## Ionisation energy, electron affinity and band gap of films with (110) faces

The table lists the ionisation energy, electron affinity and band gap of 7 films with (110) faces. All values were calculated with HSE06@PBE in GPAW. The atomic positions and cells had already been relaxed with PBEsol.

| crystal | crystal structure | film | ionisation energy (eV) | electron affinity (eV) | band gap (eV) |
|---|---|---|---|---|---|
| CsKCl2(110) | – | 9 Å, Cs at the surface | 5.81 | 0.7 | 5.1 |
| Cs3I2Br(110) | P4/mmm | 9.4 Å | 5.69 | 1.2 | 4.5 |
| MgO(110) | – | 10 Å, Mg at the surface | 5.98 | 2.3 | 3.7 |
| LiAgCl2(110) | P4/mmm | 13.3 Å | 5.96 | 3.2 | 2.8 |
| GaN(110) | zinc blende | 4.8 Å | 6.45 | 4.0 | 2.4 |
| AlP(110) | – | 10 Å, P at the surface | 6.20 | 4.5 | 1.7 |
| RuS2(110) | Pa-3 | 7.9 Å | 5.26 | 4.6 | 0.6 |

The electron affinity ranges from 0.7 eV for CsKCl2(110) to 4.6 eV for RuS2(110). Here the electron affinity and the band gap give opposite orders, without exception.